A table of crystals of space group P6/mmm that contain nitrogen with their volume per atom, density and lattice parameter c

For 8 crystals of space group P6/mmm that contain nitrogen, the table gives the volume per atom, density and lattice parameter c. These are calculated values, obtained with LDA in VASP. The mean atomic mass column is read off the formula of each crystal and was not calculated.

| crystal | mean atomic mass (u) | volume per atom (Å³) | density (g/cm³) | c (Å) |
|---|---|---|---|---|
| Cs2Cd3SN2 | 83 | 32.980 | 4.173 | 6.59 |
| Cs2Mg3SN2 | 50 | 30.225 | 2.739 | 6.62 |
| Cs2Zn3TeN2 | 77 | 27.753 | 4.619 | 6.56 |
| Cs2Zn3SeN2 | 71 | 27.335 | 4.320 | 6.61 |
| Rb2Zn3TeN2 | 65 | 25.665 | 4.227 | 6.17 |
| Cs2Co3SN2 | 63 | 24.232 | 4.306 | 6.44 |
| K2Zn3TeN2 | 54 | 24.041 | 3.712 | 5.83 |
| Zn3Tl2TeN2 | 95 | 23.993 | 6.579 | 5.89 |

In most of the table, the volume per atom grows with the lattice parameter c, so that a larger lattice parameter c tends to come with a larger volume per atom. One exception: Cs2Mg3SN2 has a larger lattice parameter c than Cs2Cd3SN2 (6.62 Å against 6.59 Å), while its volume per atom is smaller (30.225 Å³ against 32.980 Å³). The mean volume per atom is 28.505 Å³ for the 5 crystals that contain caesium and 24.566 Å³ for all the others. Consider the series K2Zn3TeN2 24.041 Å³, Rb2Zn3TeN2 25.665 Å³, Cs2Zn3TeN2 27.753 Å³. Here one element is replaced by the next one down its group, and each time the volume per atom increases. The volume per atom ranges from 23.993 Å³ for Zn3Tl2TeN2 up to 32.980 Å³ for Cs2Cd3SN2.